## Computed volume per atom and band gap for a set of crystals of four elements

The table below lists the volume per atom and band gap of 10 crystals of four elements, calculated with r2SCAN in VASP.

| crystal | structure | volume per atom (Å³) | band gap (eV) |
|---|---|---|---|
| BaPd2BiAs | P4mm | 25.095 | 0.0 |
| HfTiSn2S8 | C2/m | 22.674 | 0.5 |
| Li2BiSbS4 | Pmma | 20.721 | 0.0 |
| Zn2Cd4Se3S3 | P-3m1 | 20.259 | 0.0 |
| Bi4PIO4 | C2/m | 20.111 | 0.7 |
| NaAsIN | R3m | 19.352 | 0.5 |
| Be2GeSnP4 | I-4 | 18.665 | 1.2 |
| ZrTi3Co4Sb4 | P-43m | 17.223 | 1.1 |
| Zr2TaNbN4 | Cm | 11.303 | 0.0 |
| NbCr2MoN2 | P4mm | 10.830 | 0.0 |

No consistent tendency in the band gap can be read from the volume per atom for this set of crystals. Among the crystals in the table, BaPd2BiAs has the largest volume per atom, at 25.095 Å³, and NbCr2MoN2 has the smallest volume per atom, at 10.830 Å³.